Calculated band gap and electron affinity of films that contain cadmium

We compute the band gap and electron affinity of 7 films that contain cadmium with PBEsol+D3, using SIESTA 5.4.2, and collect the results in the table below. Before computing these values, we optimize the structures with PBEsol.

| crystal | crystal structure | film | band gap (eV) | electron affinity (eV) |
|---|---|---|---|---|
| CaCdF4(100) | C2/m | 18.7 Å | 4.351 | 3.506 |
| CdSe2O5(001) | C2/c | 7.8 Å | 3.005 | 3.515 |
| MgZnCd2S4(010) | Cm | 10.0 Å | 2.379 | 3.808 |
| Zn2CdSe2S(11-20) | P3m1 | 8.1 Å | 2.079 | 3.716 |
| ZnCd2SeS2(100) | I-4m2 | 8.1 Å | 1.742 | 4.042 |
| Cd5Te3Se2(100) | I-4m2 | 9.0 Å | 1.428 | 3.984 |
| MgCd3S4(010) | P2_1/m | 7.6 Å | 0.557 | 4.564 |

The electron affinity and the band gap run in opposite directions: where the electron affinity is larger, the band gap is usually smaller. MgZnCd2S4(010) and Zn2CdSe2S(11-20) illustrate a departure: the electron affinity is 3.808 eV for MgZnCd2S4(010) and 3.716 eV for Zn2CdSe2S(11-20), but the band gap of MgZnCd2S4(010) (2.379 eV) is larger than that of Zn2CdSe2S(11-20) (2.079 eV).